Maximum gap near the Fermi level and maximum atomic spin moment for a set of point defects in crystals that contain hafnium

This table holds calculated maximum gap near the Fermi level and maximum atomic spin moment for 14 point defects in crystals that contain hafnium. The method is PBE+D3(BJ), the program VASP.

| crystal | crystal structure | defect | max. gap near the Fermi level (eV) | max. spin moment of an atom (μB) |
|---|---|---|---|---|
| HfS3 | P2_1/m | V-doped, +1.5% biaxial strain in the (001) plane, cell of 32 atoms | 0.7 | 1.05 |
| HfTiCl8 | P2 | Nb-doped, cell of 40 atoms | 2.3 | 0.65 |
| Hf2TiS6 | P-3m1 | S vacancy (site 2 of 3), cell of 35 atoms | 0.4 | 0.51 |
| HfCl4 | P2/c | S-doped, cell of 30 atoms | 2.7 | 0.47 |
| ZrHfCl8 | P2 | Te-doped, cell of 30 atoms | 1.5 | 0.44 |
| ZrHfBr8 | P2 | Te-doped, cell of 40 atoms | 1.2 | 0.43 |
| ZrHfN2Cl2 | R3m | Zr vacancy, cell of 23 atoms | 2.1 | 0.35 |
| ZrHfS4 | P-3m1 | Nb-doped, cell of 54 atoms | 0.5 | 0.31 |
| HfSnO4 | P-3m1 | P-doped, cell of 24 atoms | 1.5 | 0.28 |
| HfO2 | CdI2 type | As-doped, cell of 27 atoms | 1.8 | 0.28 |
| HfNCl | R-3m | C-doped, +1.6% biaxial strain in the (0001) plane, cell of 24 atoms | 1.5 | 0.27 |
| HfSnS4 | P3m1 | 6.25% P | 0.7 | 0.21 |
| HfS2 | CdI2 type | H interstitial, +3% biaxial strain in the (0001) plane, cell of 28 atoms | 1.1 | 0.08 |
| HfPtS4 | P2/m | Pt vacancy, +1.6% biaxial strain in the (100) plane, cell of 23 atoms | 0.8 | 0.00 |

V-doped HfS3 has the largest maximum atomic spin moment, 1.05 μB, and the Pt vacancy in HfPtS4 the smallest, 0.00 μB. Sorting by maximum atomic spin moment leaves the maximum gap near the Fermi level without any clear pattern.